For 10 single layers, the band gap and mean nearest-neighbour distance given here were computed at the PBE level using VASP.

| crystal | band gap (eV) | mean nearest-neighbour distance (Å) |
|---|---|---|
| Zr2Ti2Te7Se | 0.00 | 2.74 |
| Nb2Se3S | 0.00 | 2.54 |
| Ge | 0.00 | 2.38 |
| NbSeS | 0.00 | 2.52 |
| NbWSe4 | 0.00 | 2.58 |
| MgZnO2 | 1.30 | 2.09 |
| Ga6TeSe5 | 1.73 | 2.49 |
| ZnSnS2 | 1.75 | 2.45 |
| AlGaIn4S6 | 1.83 | 2.42 |
| SnPbI4 | 2.11 | 3.23 |

Within this table, knowing the band gap of a crystal gives little indication of its mean nearest-neighbour distance.